### Point defects in crystals that contain rhodium and their calculated distance to the site's neighbours and change in volume per atom

We used the unnamed code with PBEsol to calculate the distance to the site's neighbours and change in volume per atom of 14 point defects in crystals that contain rhodium, and the table summarizes what came out.

| crystal | crystal structure | defect | mean distance to neighbours (Å) | change in volume (%) |
|---|---|---|---|---|
| ThRh2Si2 | I4/mmm | Al-doped, cell of 25 atoms | 2.4663 | 0.821 |
| LaRhSi3 | I4mm | 20% Pd | 2.4218 | 0.352 |
| Rh2Ru5 | C2/m | Ir-doped, cell of 35 atoms | 2.6756 | 0.112 |
| YRh2Ge2 | I4/mmm | 10% Si | 2.3757 | -0.637 |
| Al6CuRh | P4/mmm | Sn-doped, cell of 32 atoms | 2.8710 | 1.452 |
| PtRh | R-3m | 12.5% Ni | 2.6869 | -1.794 |
| Rh3Se8 | R-3 | Ga-doped, cell of 33 atoms | 2.5858 | 0.935 |
| Nb2Al5Cu2Rh5 | P4mm | 10% Sn | 2.6629 | 1.741 |
| CrRh3 | Cu3Au type | 4.17% Pt | 2.6640 | 0.406 |
| Ti2Rh | I4/mmm | Mn-doped, cell of 27 atoms | 2.8516 | -0.922 |
| MnAl2FeRh4 | P4/mmm | Co-doped, cell of 32 atoms | 2.5705 | -0.528 |
| CoRh | WC type | 5.56% Ni, +2% biaxial strain in the (0001) plane | 2.6176 | -0.057 |
| TaAl5Rh4 | P4/mmm | Ge-doped, cell of 40 atoms | 2.5543 | 0.259 |
| LaRh3B | Pm-3m | 14.3% O | 2.1400 | 0.442 |

Sorting the crystals by distance to the site's neighbours gives no clear ordering of the change in volume per atom. Of all the crystals listed, Sn-doped Al6CuRh has the largest distance to the site's neighbours (2.8710 Å) and LaRh3B with 14.3% O the smallest (2.1400 Å).